Below are calculated densities of states near the Fermi level for 8 crystals of space group P6_3/mmc that contain germanium. Method: PBEsol, program: FLEUR MaX-R8.1. The geometries used here were relaxed with PBE first. Mean atomic mass comes from the formula alone, not from the calculations.

| crystal | mean atomic mass (u) | DOS within 0.2 eV of the Fermi level (states/eV per atom) |
|---|---|---|
| Pt2Ge | 154.3 | 0.53 |
| TaGe | 126.8 | 0.84 |
| LaMoGe3 | 90.5 | 0.38 |
| LaCrGe3 | 81.8 | 0.39 |
| LaVGe3 | 81.5 | 0.49 |
| LaTiGe3 | 80.9 | 0.27 |
| Ni2Ge | 63.3 | 0.64 |
| MnNiGe | 62.1 | 0.72 |

The density of states near the Fermi level runs from 0.27 states/eV per atom for LaTiGe3 up to 0.84 states/eV per atom for TaGe. Mean atomic mass and density of states near the Fermi level don't follow each other in any obvious way here. Mean density of states near the Fermi level: 0.38 states/eV per atom for the 4 crystals that contain lanthanum, 0.68 states/eV per atom for all others.